**Calculated distance to the site's neighbours and density of states near the Fermi level for point defects in crystals that contain oxygen**

Here are calculated values for 7 point defects in crystals that contain oxygen, covering distance to the site's neighbours and density of states near the Fermi level, obtained with r2SCAN+rVV10 using VASP 6.6.1.

| crystal | crystal structure | defect | mean distance to neighbours (Å) | DOS within 0.4 eV of the Fermi level (states/eV per atom) |
|---|---|---|---|---|
| CuO | zinc blende | 25% N | 1.83 | 0.7 |
| TiBrO | Pmmn | 25% Te | 2.60 | 0.6 |
| ReMoO6 | P4mm | 16.7% F | 1.94 | 0.3 |
| Fe2TeO6 | P4_2/mnm | 8.33% P | 2.18 | 0.2 |
| SnO | P4/nmm | 25% Sb | 2.17 | 0.2 |
| CuSn3O4 | P4mm | 16.7% Al | 1.84 | 0.1 |
| K2ZrWO6 | P4/mmm | Sb-doped, cell of 40 atoms | 1.99 | 0.0 |

Comparing the distance to the site's neighbours with the density of states near the Fermi level row by row, no consistent pattern shows up. CuO with 25% N and CuSn3O4 with 16.7% Al are close in distance to the site's neighbours (1.83 Å compared with 1.84 Å) while their density of states near the Fermi level values, 0.7 states/eV per atom and 0.1 states/eV per atom, are well apart. The density of states near the Fermi level is highest for CuO with 25% N, at 0.7 states/eV per atom, and lowest for Sb-doped K2ZrWO6, at 0.0 states/eV per atom.